For 6 crystals that contain antimony, the table gives the isotopically pure lattice thermal conductivity at 300 K, transverse speed of sound, longitudinal speed of sound and mean nearest-neighbour distance as calculated with PET-MAD-S 1.6 in UPET 0.3.1.

| crystal | structure | lattice thermal conductivity at 300 K, single isotopes (W/(m K)) | transverse speed of sound (km/s) | longitudinal speed of sound (km/s) | mean nearest-neighbour distance (Å) |
|---|---|---|---|---|---|
| Al5Sb2As3 | Imm2 | 31.4 | 2.962 | 5.180 | 2.506 |
| InAlSb2 | R3m | 14.6 | 2.127 | 3.915 | 2.708 |
| Ga3SbAsP | P3m1 | 21.6 | 2.755 | 4.726 | 2.441 |
| Al2GaSb2As | Cm | 26.8 | 2.657 | 4.648 | 2.538 |
| LiZnSb | half-Heusler | 5.6 | 2.445 | 4.065 | 2.742 |
| Al2GaSb2As | I-4m2 | 26.3 | 2.668 | 4.662 | 2.578 |

- No crystal here exceeds LiZnSb in mean nearest-neighbour distance, and none falls below Ga3SbAsP.
- The longitudinal speed of sound and the mean nearest-neighbour distance mostly move in opposite directions: crystals with a higher longitudinal speed of sound usually show a smaller mean nearest-neighbour distance.
- Al5Sb2As3 and Ga3SbAsP depart from this pattern. The longitudinal speed of sound is higher for Al5Sb2As3 (5.180 km/s) than for Ga3SbAsP (4.726 km/s), yet the mean nearest-neighbour distance of Al5Sb2As3, at 2.506 Å, is larger than the 2.441 Å found for Ga3SbAsP.

Some of these crystals exist only on paper, and calculations of this kind do not reveal which of them can be made.